### Computed values of Young's modulus and mean nearest-neighbour distance, crystals that contain germanium

For 11 crystals that contain germanium, we calculated the Young's modulus and mean nearest-neighbour distance with SevenNet-l3i5, using SevenNet. The results are collected in the following table. The column with the mean atomic mass needs no calculation, since the formula alone determines it.

```
crystal      structure  Young's modulus (GPa)  mean nearest-neighbour distance (Å)  mean atomic mass (u)
PtIrSiGe            Pm                   92.6                                 2.46                   122
Pd3PtGe2Sn2         Pm                   57.5                                 2.62                   112
NiPdPt2Ge4        P2_1                   77.5                                 2.47                   106
NiIrGe2         Pmn2_1                  107.2                                 2.43                    99
Pd6SiGe2         P-62c                   87.4                                 2.51                    90
MoSiGe            F222                  167.1                                 2.57                    66
Ru4GeC3            R3m                   58.8                                 1.99                    64
Co2Ru2Si3Ge         Pm                  182.7                                 2.35                    60
Ge3N4            Fd-3m                  339.4                                 1.95                    39
MnGeO4            Cmmm                  265.7                                 1.91                    32
Ti2SiGeO8         Immm                  303.2                                 1.86                    27
```

The highest Young's modulus in the table belongs to Ge3N4, with 339.4 GPa, and the lowest to Pd3PtGe2Sn2, with 57.5 GPa. The mean atomic mass and the Young's modulus tend to move in opposite directions: where the mean atomic mass is higher, the Young's modulus is usually lower. This does not hold for PtIrSiGe and Ru4GeC3. The mean atomic mass of PtIrSiGe is higher (122 u against 64 u), but its Young's modulus of 92.6 GPa is higher than the 58.8 GPa of Ru4GeC3. Averaged over the 3 crystals that contain palladium, the Young's modulus is 74.1 GPa. For the remaining crystals the mean is 189.6 GPa.